### Defect formation energy and gap between filled and empty levels of selenium vacancies

This entry lists 7 selenium vacancies together with their defect formation energy and gap between filled and empty levels, which I obtained from rev-vdW-DF2 calculations in Quantum ESPRESSO.

| crystal | crystal structure | defect | defect formation energy (eV) | gap between filled and empty levels (eV) |
|---|---|---|---|---|
| PdPtSe2S2 | P2_1 | Se vacancy (site 1 of 2), cell of 23 atoms | 2.42 | 0.080 |
| W2Te3Se | P3m1 | Se vacancy, cell of 23 atoms | 3.63 | 0.408 |
| W2Mo2Te5Se3 | P3m1 | Se vacancy (site 3 of 3), cell of 35 atoms | 3.47 | 0.314 |
| GeSb2Te2Se2 | R3m | Se vacancy (next to 3 Ge and 3 Sb), cell of 27 atoms | 1.86 | 0.062 |
| WMoSe3S | P3m1 | Se vacancy (site 1 of 3), cell of 23 atoms | 2.88 | 0.281 |
| CdPbSeS | R3m | Se vacancy, cell of 27 atoms | 2.17 | 0.132 |
| GeSb2Se4 | R3m | Se vacancy (next to 6 Sb), cell of 27 atoms | 1.73 | 0.055 |

The Se vacancy in W2Te3Se has the largest gap between filled and empty levels in the table, 0.408 eV, and the Se vacancy in GeSb2Se4 the smallest, 0.055 eV. Where the gap between filled and empty levels is larger, the defect formation energy tends to be higher too, with some exceptions. Compare the Se vacancy in CdPbSeS with the Se vacancy in PdPtSe2S2: the first has the larger gap between filled and empty levels (0.132 eV against 0.080 eV) and still the lower defect formation energy (2.17 eV against 2.42 eV). The 3 crystals that contain tungsten have a mean gap between filled and empty levels of 0.334 eV, the others one of 0.082 eV. The defects are neutral, and their energies are for atoms exchanged with the pure elements.